**The minimum direct gaps of crystals of space group C222**

Calculations with LDA in GPAW 26.7.0 provided the minimum direct gaps of 13 crystals of space group C222, which are listed in the table below. All calculations start from structures relaxed beforehand with PBEsol. Unlike the other columns, the mean atomic mass is obtained from the formula rather than from the calculations.

| crystal | mean atomic mass (u) | minimum direct gap (eV) |
|---|---|---|
| WSi2O6 | 37.3 | 0.6 |
| ZnBe2H6 | 9.9 | 5.3 |
| TiGe2O6 | 32.1 | 4.1 |
| Si2CO6 | 18.2 | 5.9 |
| Zr2HfTiO8 | 44.7 | 3.0 |
| Sn2CO6 | 38.4 | 1.7 |
| ZrSi2O6 | 27.0 | 5.1 |
| AlGa2In3P6 | 58.1 | 1.1 |
| SnC2O6 | 26.5 | 2.3 |
| HfSi2O6 | 36.7 | 5.0 |
| MgBe2H6 | 5.4 | 5.2 |
| TiSi2O6 | 22.2 | 4.2 |
| Si2GeO6 | 25.0 | 4.6 |

The minimum direct gap ranges from 0.6 eV for WSi2O6 to 5.9 eV for Si2CO6. For most pairs of crystals, the one with the larger minimum direct gap has the lower mean atomic mass. The trend does not hold for ZrSi2O6 and TiSi2O6. Although the minimum direct gap of ZrSi2O6 is larger, at 5.1 eV compared with 4.2 eV, its mean atomic mass is higher: 27.0 u against 22.2 u.